# Volume per atom and density in crystals of space group P2_1/m that contain selenium

I ran rVV10 calculations in the unnamed plane-wave code on 10 crystals of space group P2_1/m that contain selenium to get their volume per atom and density. The table gives the results. I did not calculate the mean atomic mass. It comes from the chemical formula alone.

| crystal | volume per atom (Å³) | density (g/cm³) | mean atomic mass (u) |
|---|---|---|---|
| GePbSe2 | 27.89 | 6.5 | 109.44 |
| HfIn2Se3 | 28.36 | 6.3 | 107.51 |
| HfSe3 | 24.42 | 7.1 | 103.85 |
| Sn3Se3S | 27.55 | 5.4 | 89.30 |
| GeSnSe2 | 27.08 | 5.4 | 87.32 |
| MoSe3 | 27.79 | 5.0 | 83.22 |
| ZrSe3 | 24.79 | 5.5 | 82.03 |
| PbSeO3 | 16.32 | 6.8 | 66.83 |
| Ge2SeS | 23.63 | 4.5 | 64.07 |
| ZrTiSe2S2 | 22.88 | 4.4 | 60.19 |

In this set the volume per atom is smallest for PbSeO3 (16.32 Å³) and largest for HfIn2Se3 (28.36 Å³). Crystals with a higher mean atomic mass mostly have a larger volume per atom as well, though not without exceptions. An exception I find is HfSe3, whose mean atomic mass (103.85 u) is higher than that of MoSe3 (83.22 u) while its volume per atom (24.42 Å³) is smaller than that of MoSe3 (27.79 Å³).